# Computed density of states near the Fermi level, formation energy and volume per atom of crystals that contain molybdenum

The following table reports calculated values of the density of states near the Fermi level, formation energy and volume per atom for 10 crystals that contain molybdenum, obtained at the PBEsol level in GPAW 26.7.0. Only the mean atomic mass is independent of the calculations, being determined by the formula alone.

```
crystal,DOS within 0.2 eV of the Fermi level (states/eV per atom),mean atomic mass (u),formation energy (eV/atom),volume per atom (Å³)
MoSiC2 (P-4m2),0.66,37.01,0.427,11.6
VMo2Si5Ge (Cm),0.35,50.66,-0.503,13.3
Ta2VMoC4 (C2/m),0.38,69.60,-0.429,10.3
MnMo (R-3m),1.39,75.44,0.353,13.2
Ta2WMo2C5 (P3m1),0.41,79.77,-0.229,10.6
TaMoN (P4/nmm),0.25,96.97,-0.897,12.1
RuMo (Amm2),1.11,98.51,0.166,14.4
Mn2PtMo (F-43m),1.18,100.23,0.146,13.7
PtMoSi (half-Heusler),1.26,106.37,0.057,16.8
PtIrWMo (Pmm2),0.51,166.77,-0.328,14.8
```

Ta2VMoC4 has the smallest volume per atom in the table, 10.3 Å³, whereas that of PtMoSi, 16.8 Å³, is the largest. Taken together, the entries show the mean atomic mass growing with the volume per atom in most cases, so that a larger volume per atom mostly goes with a higher mean atomic mass. One departure from the trend concerns VMo2Si5Ge and Ta2WMo2C5. Although the volume per atom of VMo2Si5Ge is larger, at 13.3 Å³ compared with 10.6 Å³, its mean atomic mass is lower, 50.66 u against 79.77 u.